**Fermi velocity and density of states near the Fermi level of crystals of two elements**

We calculated Fermi velocity and density of states near the Fermi level for 10 crystals of two elements with PBE+D3, using GPAW, and put the results in the table below. The geometries come from an earlier relaxation with PBEsol. The mean atomic mass follows directly from the chemical formula, so no calculation was needed for it.

| crystal | structure | mean Fermi velocity (×10⁵ m/s) | DOS within 0.2 eV of the Fermi level (states/eV per atom) | mean atomic mass (u) |
|---|---|---|---|---|
| NaIn | Pmmn | 7.984 | 0.368 | 68.9 |
| NaCd | Pmmn | 9.354 | 0.389 | 67.7 |
| MgPb | C2/m | 9.379 | 0.429 | 115.8 |
| Be2B | antifluorite | 9.986 | 0.239 | 9.6 |
| InPb | C2/m | 10.741 | 0.459 | 161.0 |
| SiC | WC type | 10.786 | 0.284 | 20.0 |
| GaPb | C2/m | 11.287 | 0.413 | 138.5 |
| ZnCu | CsCl type | 13.568 | 0.244 | 64.5 |
| LiPb | CsCl type | 14.000 | 0.342 | 107.1 |
| MgAu | CsCl type | 14.052 | 0.254 | 110.6 |

The range of density of states near the Fermi level runs from 0.239 states/eV per atom for Be2B up to 0.459 states/eV per atom for InPb. Roughly speaking, crystals with a higher mean atomic mass tend to have a higher density of states near the Fermi level too. One exception is MgAu against NaCd: MgAu has the higher mean atomic mass (110.6 u versus 67.7 u), but its density of states near the Fermi level is lower, 0.254 states/eV per atom versus 0.389 states/eV per atom.